For 9 crystals that contain aluminium, the band gaps were calculated with PBE, using VASP, and are listed below. The crystal structures were relaxed beforehand with PBEsol. The mean atomic mass follows from the chemical formula and is not a result of the calculations.

```
crystal,band gap (eV),mean atomic mass (u)
AlB4N5 (R3m),2.7,14.0
AlBN2 (P-4m2),3.1,16.5
AlBP2 (P3m1),0.4,24.9
AlGa3O6 (R3),3.4,33.2
Al5InP6 (Cm),1.6,36.3
AlInO3 (P6_3/mmc),2.4,38.0
AlGa3P4 (Cm),1.5,45.0
Al3Ga4BAs4N4 (P3m1),0.0,45.4
AlIn3C2O2 (P3m1),0.0,53.4
```

Across the table, the mean atomic mass mostly decreases as the band gap increases. Compared with AlBP2, AlInO3 has a larger band gap (2.4 eV against 0.4 eV) but a mean atomic mass that is higher (38.0 u against 24.9 u). This pair runs against the tendency. Band gaps calculated with PBE are usually smaller than measured ones.